Density of states near the Fermi level, distance to the site's neighbours and change in volume per atom of point defects in crystals that contain zirconium, calculated values

Using GPAW at the PBEsol level, I obtained the density of states near the Fermi level, distance to the site's neighbours and change in volume per atom of 12 point defects in crystals that contain zirconium, as listed below.

| crystal | crystal structure | defect | DOS within 0.4 eV of the Fermi level (states/eV per atom) | mean distance to neighbours (Å) | change in volume (%) |
|---|---|---|---|---|---|
| ZrAl3 | I4/mmm | 16.7% Zn | 0.31 | 2.892 | -0.91 |
| ZrMo2 | cubic Laves | Ni-doped, cell of 24 atoms | 0.77 | 2.630 | -1.29 |
| ZrN | Cmcm | 25% C, −1.5% biaxial strain in the (11-20) plane | 0.26 | 2.266 | 1.22 |
| Zr2Ag | I4/mmm | 20% In | 0.89 | 3.061 | 0.35 |
| ZrTiSi4 | F222 | 25% W | 0.28 | 2.731 | -0.96 |
| Zr3Ga2 | P4/mbm | Si-doped, cell of 30 atoms | 1.00 | 2.771 | -0.55 |
| ZrTiSi2 | Pmn2_1 | 25% Hf | 0.36 | 2.744 | -0.40 |
| Zr2Ta3C5 | C2/m | 16.7% Pb | 0.28 | 2.391 | 3.94 |
| ZrTe | WC type | 25% Ti | 0.34 | 2.835 | -2.72 |
| Zr3Ag | P4/mmm | 16.7% Sc, −1% biaxial strain in the (001) plane | 1.30 | 3.068 | 0.66 |
| ZrTa5C6 | P-3m1 | 16.7% B | 0.31 | 2.265 | 1.39 |
| Zr10AlGaSn6 | P-31m | 10% Hf | 0.60 | 3.001 | -0.23 |

In most cases, the crystal with the higher density of states near the Fermi level also has the larger distance to the site's neighbours. The tendency does not hold for Ni-doped ZrMo2 and ZrAl3 with 16.7% Zn: although the density of states near the Fermi level of Ni-doped ZrMo2 (0.77 states/eV per atom) is higher than that of ZrAl3 with 16.7% Zn (0.31 states/eV per atom), the distance to the site's neighbours of Ni-doped ZrMo2 (2.630 Å) is smaller than that of ZrAl3 with 16.7% Zn (2.892 Å). Comparing Si-doped Zr3Ga2 with Zr10AlGaSn6 with 10% Hf gives another exception: although Si-doped Zr3Ga2 has the higher density of states near the Fermi level, 1.00 states/eV per atom against 0.60 states/eV per atom, its distance to the site's neighbours (2.771 Å) is smaller than that of Zr10AlGaSn6 with 10% Hf (3.001 Å). The density of states near the Fermi level is highest for Zr3Ag with 16.7% Sc, with 1.30 states/eV per atom, and lowest for ZrN with 25% C, with 0.26 states/eV per atom.